The table lists the density and elastic constant C44 of 7 crystals that contain gallium. We calculate all values with PET-OMAD-S in UPET 0.3.1.

\begin{tabular}{lrr}
\hline
crystal & density (g/cm³) & C44 (GPa) \\
\hline
BaSrGa10 (P6/mmm) & 6.00 & 12.25 \\
Sr6GaAs5 (P6\_3/mcm) & 4.03 & 16.72 \\
Ga2TeS (P4/mmm) & 5.84 & 23.40 \\
Ga6As5P (P3m1) & 5.12 & 33.15 \\
TaGaC2 (P3m1) & 8.52 & 36.02 \\
GaInN2 (P3m1) & 6.57 & 55.38 \\
Al3Ga2BN6 (P3m1) & 4.34 & 97.03 \\
\hline
\end{tabular}

Of all entries, TaGaC2 shows the highest density, at 8.52 g/cm³, while Sr6GaAs5 shows the lowest density, at 4.03 g/cm³. No systematic connection between density and elastic constant C44 appears in these data.